**Crystals of three elements: calculated band gap and electronic permittivity**

For 7 crystals of three elements, the table gives the band gap and electronic permittivity. These values come from calculations with PBE+D3(BJ), carried out in VASP. The structures used here were not relaxed with the same method. They had been relaxed earlier with PBEsol.

```
crystal                   band gap (eV)  electronic relative permittivity
KMgF3 (cubic perovskite)            7.3                               2.1
CsB3H3 (Fm-3m)                      4.2                               2.8
LiH2N (Fddd)                        3.4                               2.7
NaH2N (Fddd)                        2.0                               2.6
Mg2BrCl3 (P-6m2)                    2.9                               2.8
KB3H3 (Fm-3m)                       5.0                               2.9
CsRbCl2 (P4/mmm)                    4.8                               2.4
```

No crystal in the table exceeds KB3H3 in electronic permittivity, which reaches 2.9 there, and none falls below KMgF3, at 2.1. The band gap and the electronic permittivity do not appear to be connected in any evident way here.